Crystals of two elements: degree of spin polarisation near the Fermi level, Fermi velocity and net spin moment per atom

We compute the degree of spin polarisation near the Fermi level, Fermi velocity and net spin moment per atom of 9 crystals of two elements with MS2, using VASP, and collect the results in the table. A relaxation with PBEsol precedes these calculations and fixes the structures.

| crystal | degree of spin polarisation (%) | mean Fermi velocity (×10⁵ m/s) | net moment per atom (μB) |
|---|---|---|---|
| FePt (CsCl type) | 72 | 3.96 | 1.716 |
| CrTe (NiAs type) | 41 | 3.87 | 1.816 |
| Mn3Sn (I4/mmm) | 70 | 3.36 | 0.253 |
| MnAs (zinc blende) | 8 | 5.40 | 1.915 |
| FeCo (CsCl type) | 52 | 4.72 | 2.346 |
| MnFe (CsCl type) | 81 | 4.10 | 1.535 |
| MnAs (NiAs type) | 38 | 4.29 | 1.393 |
| MnTe (NiAs type) | 5 | 5.05 | 2.057 |
| MnAs (P6_3/mmc) | 4 | 4.41 | 1.872 |

Where the Fermi velocity is higher, the net spin moment per atom is usually larger too. An exception is MnAs (NiAs type), whose Fermi velocity of 4.29 ×10⁵ m/s is higher than that of CrTe (3.87 ×10⁵ m/s), while its net spin moment per atom, 1.393 μB, is smaller than that of CrTe, 1.816 μB. At 2.346 μB, the net spin moment per atom of FeCo exceeds that of every other crystal here, and at 0.253 μB, the net spin moment per atom of Mn3Sn falls below all the rest.